### Worked example: density and volume per atom of elemental crystals

The table below lists the density and volume per atom of 18 elemental crystals, all calculated with LDA in the unnamed code. Keep in mind that LDA usually gives volumes slightly smaller than measured ones, and so densities that are slightly too high.

```
crystal,structure,density (g/cm³),volume per atom (Å³)
Ti,fcc,4.9,16.1
In,Pm-3m,7.3,26.2
Sb,Pm-3n,7.7,26.2
K,hcp,1.0,64.7
C,P6_3mc,2.3,8.6
Br,Pm-3m,5.0,26.6
Mo,bcc,10.6,15.1
W,Pm-3m,17.5,17.4
C,bcc,3.2,6.3
Ir,hcp,22.9,13.9
Te,C2/m,6.9,30.6
Si,Ia-3,2.6,17.7
C,P1,3.6,5.5
Al,bcc,2.8,16.2
Co,hcp,9.8,10.0
Pd,Pm-3m,10.8,16.4
Pd,hcp,12.4,14.2
Pt,bcc,21.7,14.9
```

In this table the volume per atom and the density show no clear relation to each other. To get the density, divide the mean atomic mass by the volume per atom. If the mass is in u and the volume in Å³, a factor of 1.6605 converts the result to g/cm³. The 3 crystals that contain carbon have a mean volume per atom of 6.8 Å³, the others one of 21.7 Å³. Mo (15.1 Å³) and Pt (14.9 Å³) are close in volume per atom, yet they stand well apart in density, at 10.6 g/cm³ and 21.7 g/cm³. No crystal in the table exceeds K in volume per atom (64.7 Å³), and none falls below C (P1) (5.5 Å³).